### Films with (001) faces compared by minimum direct gap, electron affinity and ionisation energy

The 11 films with (001) faces in this table are compared by minimum direct gap, electron affinity and ionisation energy. The calculations used HSE06@PBE and were run in GPAW. The structures were not relaxed with the method used here but were obtained earlier with PBEsol.

\begin{tabular}{lrrrrr}
\hline
crystal & crystal structure & film & minimum direct gap (eV) & electron affinity (eV) & ionisation energy (eV) \\
\hline
LiAlO2(001) & P4\_12\_12 & 6.3 Å & 5.52 & 2.156 & 7.7 \\
CsCl(001) & rock salt & 10.3 Å & 5.94 & 0.890 & 6.8 \\
Ba2SnO4(001) & I4/mmm & 6.6 Å & 3.84 & 1.144 & 4.9 \\
Na3PS4(001) & – & 14 Å, S at the surface & 3.56 & 2.899 & 6.5 \\
PdPtSe4(001) & P2\_1/c & 11.8 Å & 1.03 & 4.433 & 5.2 \\
ZrO2(001) & – & 8 Å, Zr at the surface & 5.00 & 1.417 & 6.4 \\
MgS(001) & – & 10 Å, Mg at the surface & 4.37 & 2.224 & 6.2 \\
YNbO4(001) & P2/c & 7.9 Å & 5.71 & 2.792 & 8.4 \\
TeO2(001) & P4\_32\_12 & 9.3 Å & 4.04 & 2.487 & 6.3 \\
PbTe(001) & rock salt & 9.6 Å & 1.12 & 3.530 & 4.6 \\
Ge2PbSe3(001) & – & 9 Å, Ge at the surface & 1.09 & 4.420 & 5.5 \\
\hline
\end{tabular}

Sorted by ionisation energy, the crystals fall roughly into the same order by minimum direct gap. A higher ionisation energy usually comes with a larger minimum direct gap. Na3PS4(001) and MgS(001) run against this tendency. Although the ionisation energy of Na3PS4(001) is higher, 6.5 eV as against 6.2 eV, its minimum direct gap (3.56 eV) is smaller than that of MgS(001) (4.37 eV). CsCl(001) has the largest minimum direct gap in the table (5.94 eV). The smallest minimum direct gap is found for PdPtSe4(001) (1.03 eV). The 5 crystals that contain oxygen have a mean minimum direct gap of 4.82 eV. For the others the mean is 2.85 eV.